Below are 9 crystals of space group P4/mmm. The Fermi velocity and density of states near the Fermi level shown for them are PBE results from FLEUR MaX-R8.1. The mean atomic mass needs no calculation of this kind. You can read it off the formula.

```
crystal  mean Fermi velocity (×10⁵ m/s)  mean atomic mass (u)  DOS within 0.2 eV of the Fermi level (states/eV per atom)
PbBi                              11.03                   208                                                      0.527
MgPb                              11.99                   116                                                      0.449
NbRu                               4.47                    97                                                      1.209
Mg2NiAu                            6.72                    76                                                      0.458
Al2RhMo                            5.40                    63                                                      0.609
VZn2Al                             4.33                    52                                                      0.347
AlNi                               7.22                    43                                                      0.426
FeSi2                              2.32                    37                                                      0.376
TiVC2                              4.25                    31                                                      0.433
```

MgPb has the highest Fermi velocity here, 11.99 ×10⁵ m/s. FeSi2 has the lowest, 2.32 ×10⁵ m/s. The Fermi velocity and the mean atomic mass tend to move together. A higher Fermi velocity usually comes with a higher mean atomic mass. There can be exceptions. Not every pair follows this. For AlNi, the Fermi velocity is 7.22 ×10⁵ m/s, above the 4.47 ×10⁵ m/s of NbRu. But the mean atomic mass of AlNi is 43 u, which is lower than the 97 u of NbRu.